This page collects 13 sheets that contain hafnium together with their band gap, electron affinity and ionisation energy, which we calculated with rev-vdW-DF2 using CP2K. These calculations start from structures that had already been relaxed with PBE+D3(BJ).

| crystal | form | band gap (eV) | electron affinity (eV) | ionisation energy (eV) |
|---|---|---|---|---|
| ZrHfSe4 | 2 layers | 0.329 | 5.3 | 5.67 |
| Hf3Se5S | single layer | 0.692 | 5.1 | 5.81 |
| ZrHf2Se4S2 | 2 layers | 0.477 | 5.4 | 5.85 |
| ZrHf2Se2S4 | 2 layers | 0.748 | 5.4 | 6.11 |
| HfPtS4 | 2 layers | 0.988 | 5.2 | 6.19 |
| ZrHf2Ti2S10 | 2 layers | 0.534 | 5.8 | 6.37 |
| Hf3TiS8 | 2 layers | 0.594 | 5.8 | 6.38 |
| HfS2 | 3 layers | 1.150 | 5.4 | 6.53 |
| ZrHf3S8 | 2 layers | 1.108 | 5.4 | 6.56 |
| ZrHfS4 | single layer | 1.123 | 5.5 | 6.60 |
| Zr2HfS6 | single layer | 1.124 | 5.6 | 6.69 |
| ZrHfSn2S8 | 2 layers | 1.220 | 5.6 | 6.82 |
| ZrHfN2Cl2 | single layer | 2.130 | 4.8 | 6.91 |

ZrHfN2Cl2 shows the largest band gap in this set, 2.130 eV, and ZrHfSe4 the smallest, 0.329 eV. On the whole, the ionisation energy follows the band gap: where the band gap is larger, the ionisation energy tends to be higher too. One exception to this is Hf3Se5S, which has a larger band gap than ZrHf2Ti2S10 (0.692 eV against 0.534 eV), yet its ionisation energy of 5.81 eV is lower than the 6.37 eV of ZrHf2Ti2S10. For the 4 crystals that contain selenium, the band gap averages 0.561 eV, whereas the other crystals come to 1.108 eV on average.